## Crystals that contain phosphorus: volume per atom and density

For 13 crystals that contain phosphorus I calculated the volume per atom and density with PBE, using VASP, and collected the results in the table below. The mean atomic mass column needs no calculation at all, since the formula fixes it.

```json
[
  {"crystal": "RbP3 (Pm-3n)", "volume per atom (Å³)": 22.0, "density (g/cm³)": 3.37, "mean atomic mass (u)": 44.6},
  {"crystal": "Ga3InP4 (I4/mmm)", "volume per atom (Å³)": 18.3, "density (g/cm³)": 5.08, "mean atomic mass (u)": 56.0},
  {"crystal": "BaCa2P2 (P-3m1)", "volume per atom (Å³)": 31.0, "density (g/cm³)": 2.99, "mean atomic mass (u)": 55.9},
  {"crystal": "GaP (R3m)", "volume per atom (Å³)": 20.9, "density (g/cm³)": 4.01, "mean atomic mass (u)": 50.3},
  {"crystal": "ZnSiP2 (C2/c)", "volume per atom (Å³)": 17.3, "density (g/cm³)": 3.74, "mean atomic mass (u)": 38.9},
  {"crystal": "GeSnP6 (R3m)", "volume per atom (Å³)": 20.1, "density (g/cm³)": 3.90, "mean atomic mass (u)": 47.1},
  {"crystal": "AlGa2InB4P8 (Cm)", "volume per atom (Å³)": 16.7, "density (g/cm³)": 3.56, "mean atomic mass (u)": 35.8},
  {"crystal": "AgP (WC type)", "volume per atom (Å³)": 19.2, "density (g/cm³)": 5.99, "mean atomic mass (u)": 69.4},
  {"crystal": "BP2 (P4/nmm)", "volume per atom (Å³)": 15.1, "density (g/cm³)": 2.67, "mean atomic mass (u)": 24.3},
  {"crystal": "Ga5As2P3 (Cm)", "volume per atom (Å³)": 22.0, "density (g/cm³)": 4.46, "mean atomic mass (u)": 59.1},
  {"crystal": "GaP (P-3m1)", "volume per atom (Å³)": 19.9, "density (g/cm³)": 4.20, "mean atomic mass (u)": 50.3},
  {"crystal": "LiGe2P3 (P-4m2)", "volume per atom (Å³)": 16.6, "density (g/cm³)": 4.10, "mean atomic mass (u)": 40.9},
  {"crystal": "GeP4 (P4/nbm)", "volume per atom (Å³)": 18.0, "density (g/cm³)": 3.62, "mean atomic mass (u)": 39.3}
]
```

The highest density in the table belongs to AgP (5.99 g/cm³). The lowest belongs to BP2 (2.67 g/cm³). Mean atomic mass and density broadly move in the same direction in this set: a higher mean atomic mass tends to come with a higher density. Compare BaCa2P2 with LiGe2P3. Although BaCa2P2 has the higher mean atomic mass, 55.9 u against 40.9 u, its density of 2.99 g/cm³ is lower than that of LiGe2P3, 4.10 g/cm³. Why is BaCa2P2 less dense than LiGe2P3 when its atoms are heavier? Each atom takes up more space, 31.0 Å³ against 16.6 Å³, and that more than makes up for the extra mass. Likewise, RbP3 does not follow the pattern when compared with ZnSiP2. Its mean atomic mass is higher, at 44.6 u against 38.9 u, while its density, at 3.37 g/cm³, is lower than that of ZnSiP2, which is 3.74 g/cm³. Although RbP3 has the heavier atoms, it is less dense than ZnSiP2, because its volume per atom is 22.0 Å³ compared with 17.3 Å³. Density is mass over volume, and here the volume wins. The mean atomic mass hardly separates Ga3InP4 (56.0 u) from BaCa2P2 (55.9 u), but the density does: 5.08 g/cm³ for the first and 2.99 g/cm³ for the second.